**Calculated values of ionisation energy and band gap: films with (111) faces**

Listed here are 7 films with (111) faces together with their ionisation energy and band gap, as calculated in ABINIT 10.8.3 at the PBEsol level.

```
crystal     crystal structure              film  ionisation energy (eV)  band gap (eV)
Mg2Ge(111)       antifluorite            11.0 Å                     3.3            0.5
C(111)                diamond  10.3 Å, H-capped                     3.6            2.8
Li2O(111)        antifluorite            13.2 Å                     4.0            3.1
Li2Te(111)       antifluorite             7.4 Å                     4.7            3.0
Li2Se(111)       antifluorite             6.9 Å                     4.7            3.2
Si(111)               diamond  15.7 Å, H-capped                     4.7            0.8
CaCl2(111)           fluorite             7.6 Å                     7.3            5.2
```

In terms of ionisation energy, CaCl2(111) comes top with 7.3 eV and Mg2Ge(111) bottom with 3.3 eV. On the whole, the ionisation energy tends to be higher where the band gap is larger. Compare Li2O(111) and Si(111): the band gap is larger for Li2O(111) (3.1 eV as opposed to 0.8 eV), yet the ionisation energy of Li2O(111) is lower, at 4.0 eV against 4.7 eV.